### Density and mean nearest-neighbour distance of crystals that contain tin

Calculated values of density and mean nearest-neighbour distance are reported here for 11 crystals that contain tin. They were obtained with UPET at the PET-OMAD-S level. The mean atomic mass listed in the table is not a calculated quantity but follows directly from the chemical formula.

```
crystal             density (g/cm³)  mean atomic mass (u)  mean nearest-neighbour distance (Å)
Na4SnO4 (P-1)                   3.4                  30.5                                2.133
Si3Sn (Fmm2)                    3.4                  50.7                                2.417
RbSn2PCl6 (P4/mmm)              3.1                  56.7                                2.862
Si2GeSn (P3m1)                  4.3                  61.9                                2.451
HfGeSn2N4 (Cm)                  7.4                  68.1                                1.977
Nb3Co3Si2GeSn (Pm)              7.7                  70.3                                2.372
CdSnP2 (P3m1)                   4.8                  73.3                                2.501
Ge11Sn (Cm)                     5.3                  76.5                                2.466
YPd2Sn (Heusler)                9.3                 105.1                                2.897
SrSnTe2 (P4/mmm)                5.7                 115.4                                3.230
AuSn2Sb2 (Pban)                 8.9                 135.6                                2.900
```

The values of density span the interval between 3.1 g/cm³, for RbSn2PCl6, and 9.3 g/cm³, for YPd2Sn. Crystals with a higher mean atomic mass generally also have a higher density, although the trend is not without exceptions. CdSnP2 and HfGeSn2N4 depart from this trend: CdSnP2 has the higher mean atomic mass (73.3 u against 68.1 u), yet its density is lower (4.8 g/cm³ against 7.4 g/cm³). The lower density of CdSnP2 relative to HfGeSn2N4, despite its heavier atoms, follows from its larger volume per atom, 25.3 Å³ compared with 15.2 Å³. Since density is mean atomic mass over volume per atom, the extra volume more than offsets the additional mass.